**Results for crystals of four elements: calculated density and volume per atom**

The table below lists the density and volume per atom of 9 crystals of four elements, calculated with r2SCAN+D3(BJ)-ATM+SOC in the unnamed plane-wave code. The mean atomic mass is determined by the formula of each crystal and is therefore independent of the calculations.

```
crystal           density (g/cm³)  mean atomic mass (u)  volume per atom (Å³)
SrCaHgSn (I-4m2)            6.288                111.75                 29.51
In4SbAsP2 (R3m)             5.261                 89.74                 28.32
BiSbSe2S (P2/m)             6.371                104.15                 27.15
ZnBeTeSe (P1)               5.203                 70.24                 22.42
Li2ZrTeO6 (R3)              5.140                 32.87                 10.62
Zn3Be3TeSe5 (Cm)            5.004                 62.14                 20.62
Al4SbAsP2 (R3m)             3.320                 45.82                 22.92
Ga4Te2SeS (P3m1)            4.979                 80.64                 26.90
Al4Te2SeS (P3m1)            3.601                 59.27                 27.33
```

In the majority of cases, the crystals of higher mean atomic mass are also those of higher density. One departure from the trend concerns Ga4Te2SeS and Li2ZrTeO6. With 80.64 u against 32.87 u, Ga4Te2SeS has the higher mean atomic mass, but its density (4.979 g/cm³) is lower than that of Li2ZrTeO6 (5.140 g/cm³). The heavier atoms of Ga4Te2SeS are offset by the volume they occupy, 26.90 Å³ per atom against 10.62 Å³ for Li2ZrTeO6. For this reason Ga4Te2SeS is the less dense crystal.